This table holds mean nearest-neighbour distance and band gap for 8 crystals of space group Ibam. The calculations used PBE as implemented in VASP 6.6.1.

```
crystal     mean nearest-neighbour distance (Å)  band gap (eV)
CuAg3O2                                  2.1369          0.000
Lu2Ru3Si5                                2.5004          0.000
NaAlHg2As2                               2.6918          0.000
K2NaAlP2                                 2.7995          1.498
K2CdAu4S4                                2.5369          2.036
K2ZnTe2                                  3.0516          2.050
Ba2SI2                                   3.2098          2.727
Sr2SBr2                                  2.9458          3.057
```

With 2.5004 Å and 2.5369 Å, Lu2Ru3Si5 and K2CdAu4S4 are nearly equal in mean nearest-neighbour distance. Their band gap is not: 0.000 eV versus 2.036 eV. A larger mean nearest-neighbour distance tends to go with a larger band gap. Compare NaAlHg2As2 and K2CdAu4S4. NaAlHg2As2 has a larger mean nearest-neighbour distance (2.6918 Å, against 2.5369 Å for K2CdAu4S4), but a smaller band gap (0.000 eV, against 2.036 eV). The mean band gap is 2.607 eV for the 3 crystals that contain sulfur and 0.710 eV for the rest.